### Calculated change in volume per atom and maximum gap near the Fermi level for scandium-doped crystals that contain nitrogen

Below are 11 scandium-doped crystals that contain nitrogen. For each one, the table gives change in volume per atom and maximum gap near the Fermi level. The values come from PBE calculations in VASP 6.6.1.

```
crystal    crystal structure                      defect  change in volume (%)  max. gap near the Fermi level (eV)
Al2GaInN4                R3m  Sc-doped, cell of 32 atoms                -0.851                                 1.6
Al5GaP3N3                 Cm  Sc-doped, cell of 36 atoms                 1.530                                 0.3
Al2GaN3                 Pmmm  Sc-doped, cell of 48 atoms                 1.567                                 1.7
AlIn3N4                  R3m  Sc-doped, cell of 32 atoms                -0.623                                 0.2
GaAl3N4               Pmc2_1  Sc-doped, cell of 32 atoms                 2.137                                 3.3
Al3In2N5                R-3m  Sc-doped, cell of 40 atoms                -0.712                                 2.2
Al3InN4                   Pm  Sc-doped, cell of 32 atoms                -0.671                                 2.6
GaInN2                  P3m1  Sc-doped, cell of 36 atoms                -0.580                                 0.5
GaAlN2                  P3m1  Sc-doped, cell of 48 atoms                 1.448                                 2.5
Y3SiBrN4               P-43m  Sc-doped, cell of 36 atoms                -1.174                                 1.8
InAlN2                  P3m1  Sc-doped, cell of 36 atoms                -0.618                                 1.2
```

The maximum gap near the Fermi level ranges from 0.2 eV for Sc-doped AlIn3N4 to 3.3 eV for Sc-doped GaAl3N4. Maximum gap near the Fermi level does not tell us much about change in volume per atom here. There is no clear pattern.